**Ionisation energy, minimum direct gap and electron affinity of films that contain antimony**

The table below lists the ionisation energy, minimum direct gap and electron affinity of 14 films that contain antimony, all calculated with r2SCAN+rVV10 in VASP 6.6.1. Before these calculations, the crystal structures had been relaxed with r2SCAN.

\begin{tabular}{lrrrrr}
\hline
crystal & crystal structure & film & ionisation energy (eV) & minimum direct gap (eV) & electron affinity (eV) \\
\hline
GaIn2Sb3(010) & Imm2 & 6.8 Å & 4.70 & 0.603 & 4.50 \\
Al2SbAs(11-20) & R3m & 10.5 Å & 5.24 & 1.289 & 4.43 \\
GeSb2Te2Se2(10-11) & R-3m & 10.6 Å & 4.63 & 0.204 & 4.43 \\
Al3SbAs2(11-20) & P3m1 & 10.3 Å & 5.29 & 1.116 & 4.42 \\
AlBSb2(11-20) & R3m & 8.0 Å & 4.97 & 0.868 & 4.40 \\
Al2InSbAs2(100) & Imm2 & 10.5 Å & 5.14 & 1.193 & 4.29 \\
InAlSb2(11-20) & R3m & 11.2 Å & 4.95 & 0.989 & 4.12 \\
Ge2Sb2Te5(010) & Cm & 12.0 Å & 4.66 & 0.698 & 4.05 \\
Al3BiSbAs(11-20) & P3m1 & 8.6 Å & 4.99 & 1.290 & 4.03 \\
Ga2InSb3(100) & I-4m2 & 8.8 Å & 4.71 & 0.694 & 4.02 \\
Ga2SbAs(11-20) & P3m1 & 8.3 Å & 5.18 & 1.464 & 3.88 \\
In2SbP(11-20) & P3m1 & 8.9 Å & 5.18 & 1.319 & 3.86 \\
CaZrNi2Sb2(11-20) & R3m & 8.7 Å & 3.85 & 0.292 & 3.60 \\
AlBSbN(11-20) & P3m1 & 3.4 Å & 5.06 & 2.009 & 3.05 \\
\hline
\end{tabular}

The highest ionisation energy in the table belongs to Al3SbAs2(11-20) (5.29 eV). The lowest belongs to CaZrNi2Sb2(11-20) (3.85 eV). There is a clear tendency here: where the ionisation energy is higher, the minimum direct gap is usually larger too. A departure from this is found for Al3SbAs2(11-20) and AlBSbN(11-20). Although the ionisation energy of Al3SbAs2(11-20) is higher (5.29 eV versus 5.06 eV), its minimum direct gap is smaller (1.116 eV versus 2.009 eV). Among the crystals, 5 contain arsenic. Their ionisation energy averages 5.17 eV, and that of the other crystals averages 4.75 eV.